## Table of electron affinity and band gap: single layers

For 12 single layers, the electron affinity and band gap below were computed with HSE06 using VASP 6.6.1.

```
crystal    electron affinity (eV)  band gap (eV)
Ge2Bi2S5                     5.02          1.171
TiCrCl6                      4.56          2.499
CrCl3                        4.42          4.108
InI3                         4.20          2.863
Ge2Bi2Te5                    4.10          1.259
InSiTeS2                     4.07          2.313
InSiS3                       4.02          2.907
InBr3                        3.96          4.225
PbBrF                        3.81          4.060
InCl3                        3.78          5.403
GaInCl6                      3.57          5.456
PbClF                        3.48          4.576
```

- Ge2Bi2S5 has the largest electron affinity in the table, 5.02 eV, and PbClF the smallest, 3.48 eV.
- The electron affinity mostly falls as the band gap rises: a larger band gap tends to come with a smaller electron affinity.
- Compare CrCl3 and InSiTeS2: the band gap is 4.108 eV against 2.313 eV, so larger for CrCl3, but the electron affinity of CrCl3, 4.42 eV, is larger than the 4.07 eV of InSiTeS2.
- The 3 crystals that contain sulfur have a mean electron affinity of 4.37 eV, the others one of 3.99 eV.